Computed values of band gap, electron affinity and ionisation energy for films that contain oxygen

For 9 films that contain oxygen, the band gap, electron affinity and ionisation energy were calculated with LDA, using Quantum ESPRESSO, and the results are collected in the following table. The geometries were taken from an earlier relaxation carried out with PBE.

| crystal | crystal structure | film | band gap (eV) | electron affinity (eV) | ionisation energy (eV) |
|---|---|---|---|---|---|
| Ta2O5(010) | – | 13 Å, O at the surface | 0.879 | 5.09 | 5.97 |
| SiO2(110) | I-4 | 12.5 Å | 3.610 | 4.77 | 8.38 |
| Ba2SO(11-20) | P3m1 | 4.6 Å | 2.094 | 1.95 | 4.04 |
| CO2(001) | P4_12_12 | 16.9 Å | 5.511 | 3.94 | 9.45 |
| Al2O3(0001) | R-3c | 6.6 Å | 4.848 | 2.43 | 7.28 |
| GeO2(0001) | P3_221 | 7.7 Å | 2.527 | 6.00 | 8.53 |
| Cu2O(111) | Pn-3m | 10.0 Å | 0.510 | 4.76 | 5.27 |
| TaAlO4(110) | C2/m | 10.9 Å | 3.692 | 3.64 | 7.33 |
| MgBeO2(11-20) | P3m1 | 7.6 Å | 3.435 | 2.25 | 5.68 |

At one end of the range lies CO2(001), whose band gap of 5.511 eV is the largest in the table. At the other end lies Cu2O(111), with 0.510 eV. Crystals with a larger band gap are generally found to have a higher ionisation energy as well, although the trend is not followed in every case. If Al2O3(0001) is compared with GeO2(0001), the tendency is seen to be reversed. The band gap of Al2O3(0001) (4.848 eV) is larger than that of GeO2(0001) (2.527 eV), whereas its ionisation energy (7.28 eV) is lower than that of GeO2(0001) (8.53 eV).